The table lists the phonon-limited resistivity at 300 K and formation energy of 9 crystals that contain nickel, all calculated with PBEsol in the unnamed code.

```
crystal            resistivity from phonons at 300 K (μΩ cm)  formation energy (eV/atom)
AlGaNi2 (P4/mmm)                                        7.67                       −0.55
CaNi2P2 (I4/mmm)                                       12.36                       −0.95
In2Ni3Ag (P-6m2)                                       13.41                       −0.05
NiCuSn2 (P-3m1)                                         6.54                       −0.19
In3Ni2 (P-3m1)                                          7.19                       −0.20
ZrNi2Si2 (I4/mmm)                                      12.20                       −0.90
Ni2Ge (P-62m)                                          13.86                       −0.36
HfTi2NiSi4 (Pm)                                        84.04                       −0.60
Ni3N (P6_322)                                          26.20                       −0.05
```

HfTi2NiSi4 has the highest phonon-limited resistivity at 300 K in the table, 84.04 μΩ cm, and NiCuSn2 has the lowest, at 6.54 μΩ cm. For these crystals, the formation energy and the phonon-limited resistivity at 300 K appear unrelated.